### Tabulated shear modulus and volume per atom for crystals that contain sulfur

The table below lists the shear modulus and volume per atom of 7 crystals that contain sulfur. All values were calculated with optB88-vdW using CP2K 2026.2.

| crystal | shear modulus (GPa) | volume per atom (Å³) |
|---|---|---|
| NbWMo2S8 (P-6m2) | 35.53 | 18.56 |
| WTeS (P6_3mc) | 34.41 | 22.19 |
| InS (R3m) | 16.48 | 27.13 |
| NbWSe2S2 (P3m1) | 29.67 | 20.49 |
| SiS2 (CdI2 type) | 32.75 | 18.41 |
| TaSnS4 (P2/m) | 24.51 | 22.49 |
| Te2S (Fmmm) | 17.73 | 31.08 |

The shear modulus and the volume per atom are broadly related in the opposite sense, a higher shear modulus usually going with a smaller volume per atom. Comparison of NbWMo2S8 with SiS2 shows a departure from this pattern. The shear modulus of NbWMo2S8 is higher (35.53 GPa compared with 32.75 GPa), whereas its volume per atom is larger (18.56 Å³ compared with 18.41 Å³). The volume per atom ranges from 18.41 Å³ for SiS2 to 31.08 Å³ for Te2S.